**Band gap, electron affinity and ionisation energy of films with (11-20) faces that contain nitrogen**

Below are band gap, electron affinity and ionisation energy for 14 films with (11-20) faces that contain nitrogen. They come from calculations with PBE, carried out in SIESTA.

| crystal | crystal structure | film | band gap (eV) | electron affinity (eV) | ionisation energy (eV) |
|---|---|---|---|---|---|
| GaAl3N4(11-20) | R-3m | 7.3 Å | 0.2 | 4.28 | 4.51 |
| InN(11-20) | wurtzite | 9.0 Å | 0.5 | 4.87 | 5.35 |
| ScAlN2(11-20) | R-3m | 9.2 Å | 0.9 | 2.64 | 3.58 |
| YScInN3(11-20) | P3m1 | 10.1 Å | 1.0 | 2.40 | 3.41 |
| InAlN2(11-20) | – | 7 Å, Al at the surface | 1.2 | 4.42 | 5.60 |
| YScN2(11-20) | – | 8 Å, Sc at the surface | 1.4 | 1.32 | 2.70 |
| ZnSiN2(11-20) | P3m1 | 6.1 Å | 1.4 | 3.98 | 5.36 |
| ScInN2(11-20) | – | 7 Å, Sc at the surface | 1.5 | 2.06 | 3.51 |
| MgSiN2(11-20) | P3m1 | 4.7 Å | 1.5 | 3.50 | 4.96 |
| AlInSbN(11-20) | P3m1 | 3.9 Å | 1.5 | 3.44 | 4.92 |
| In3AsPN(11-20) | P3m1 | 4.0 Å | 1.6 | 3.55 | 5.11 |
| Y2ScAlN4(11-20) | – | 8 Å, Al at the surface | 1.6 | 1.65 | 3.25 |
| Ga3AsPN(11-20) | P3m1 | 3.7 Å | 2.2 | 3.25 | 5.47 |
| AlN(11-20) | wurtzite | 9.4 Å | 3.0 | 2.74 | 5.79 |

AlN(11-20) has the highest ionisation energy here, at 5.79 eV, and YScN2(11-20) the lowest, at 2.70 eV. On the whole, the electron affinity rises with the ionisation energy: where the ionisation energy is higher, the electron affinity is mostly larger too. The tendency does not hold for AlN(11-20) and GaAl3N4(11-20). Although AlN(11-20) has the higher ionisation energy, 5.79 eV compared with 4.51 eV, its electron affinity of 2.74 eV is smaller than the 4.28 eV of GaAl3N4(11-20). The 5 crystals that contain scandium have a mean ionisation energy of 3.29 eV, the others one of 5.23 eV.